### Calculated formation energy and density of states near the Fermi level of crystals that contain nitrogen

The table below gives the formation energy and density of states near the Fermi level of 10 crystals that contain nitrogen, calculated with PBEsol in GPAW. Mean atomic masses are taken from the formulae and do not come from the calculations.

```json
[
  {"crystal": "NbMoBr2N2 (P-6m2)", "formation energy (eV/atom)": -0.0895, "DOS within 0.2 eV of the Fermi level (states/eV per atom)": 0.90, "mean atomic mass (u)": 63},
  {"crystal": "Ni3N (P6_322)", "formation energy (eV/atom)": -0.0340, "DOS within 0.2 eV of the Fermi level (states/eV per atom)": 0.60, "mean atomic mass (u)": 48},
  {"crystal": "HfMo2CN2 (I4/mmm)", "formation energy (eV/atom)": -0.5535, "DOS within 0.2 eV of the Fermi level (states/eV per atom)": 0.58, "mean atomic mass (u)": 68},
  {"crystal": "TiTa2N3 (I4/mmm)", "formation energy (eV/atom)": -1.3599, "DOS within 0.2 eV of the Fermi level (states/eV per atom)": 0.43, "mean atomic mass (u)": 75},
  {"crystal": "TaNb2CN2 (P-6m2)", "formation energy (eV/atom)": -1.0088, "DOS within 0.2 eV of the Fermi level (states/eV per atom)": 0.41, "mean atomic mass (u)": 68},
  {"crystal": "Ta2NbCN2 (P-6m2)", "formation energy (eV/atom)": -1.0131, "DOS within 0.2 eV of the Fermi level (states/eV per atom)": 0.40, "mean atomic mass (u)": 82},
  {"crystal": "HfTaNbN3 (I4mm)", "formation energy (eV/atom)": -1.3923, "DOS within 0.2 eV of the Fermi level (states/eV per atom)": 0.38, "mean atomic mass (u)": 82},
  {"crystal": "ZrTi2N3 (I4/mmm)", "formation energy (eV/atom)": -1.8699, "DOS within 0.2 eV of the Fermi level (states/eV per atom)": 0.37, "mean atomic mass (u)": 38},
  {"crystal": "ZrHf2CN2 (I4mm)", "formation energy (eV/atom)": -1.6542, "DOS within 0.2 eV of the Fermi level (states/eV per atom)": 0.24, "mean atomic mass (u)": 81},
  {"crystal": "B4PN3 (P3m1)", "formation energy (eV/atom)": -0.6991, "DOS within 0.2 eV of the Fermi level (states/eV per atom)": 0.08, "mean atomic mass (u)": 15}
]
```

There is a general tendency for a higher density of states near the Fermi level to be accompanied by a higher formation energy. TiTa2N3 is an exception: its density of states near the Fermi level is higher than that of B4PN3 (0.43 states/eV per atom against 0.08 states/eV per atom), yet its formation energy is lower (-1.3599 eV/atom against -0.6991 eV/atom). The highest formation energy in the table belongs to Ni3N, at -0.0340 eV/atom, and the lowest to ZrTi2N3, at -1.8699 eV/atom.